**Crystals of space group C222_1 that contain phosphorus, lattice parameter a and density**

Calculated with PET-OMAD-S in UPET, the lattice parameter a and density of 7 crystals of space group C222_1 that contain phosphorus are listed here. Mean atomic masses come from the formulas, not from the calculations.

| crystal | a (Å) | mean atomic mass (u) | density (g/cm³) |
|---|---|---|---|
| AlPO4 | 7.198 | 20.3 | 2.19 |
| In3SbP2 | 6.102 | 88.0 | 5.20 |
| AlGaInSb2P | 6.033 | 81.0 | 4.91 |
| Al2GaP3 | 5.458 | 36.1 | 2.95 |
| Ga2CuPSeS | 5.422 | 57.5 | 4.80 |
| Al2BP3 | 5.231 | 26.3 | 2.56 |
| AlGa2AsPN | 5.227 | 47.7 | 4.64 |

Lattice parameter a ranges from 5.227 Å for AlGa2AsPN to 7.198 Å for AlPO4. No clear link between lattice parameter a and mean atomic mass appears here. Mean lattice parameter a: 5.535 Å for the 4 crystals that contain gallium, 6.177 Å for the others.